The table gives the mean nearest-neighbour distance, work function and density of states near the Fermi level of 6 films that contain tungsten, all of which I computed at the r2SCAN level using the unnamed code.

| crystal | crystal structure | film | mean nearest-neighbour distance (Å) | work function (eV) | DOS within 0.2 eV of the Fermi level (states/eV per atom) |
|---|---|---|---|---|---|
| TaWC(11-20) | P3m1 | 6.1 Å | 2.089 | 4.0 | 0.601 |
| RuW2Mo4(001) | – | 10 Å, Ru at the surface | 2.612 | 4.2 | 0.848 |
| Ta3WMo2(110) | P4/mmm | 9.0 Å | 2.729 | 4.7 | 0.807 |
| Ti5WC6(100) | C2/m | 19.2 Å | 2.127 | 4.1 | 0.245 |
| NbW8(100) | I4/mmm | 9.5 Å | 2.651 | 4.4 | 0.660 |
| NbWCN(11-20) | P3m1 | 5.8 Å | 2.084 | 4.3 | 0.593 |

In general, the work function is larger where the mean nearest-neighbour distance is larger, although the trend is not strict. An exception is found for Ti5WC6(100) and NbWCN(11-20): the mean nearest-neighbour distance of Ti5WC6(100) is larger (2.127 Å against 2.084 Å), yet its work function is smaller (4.1 eV against 4.3 eV). The mean nearest-neighbour distance ranges from 2.084 Å for NbWCN(11-20) to 2.729 Å for Ta3WMo2(110).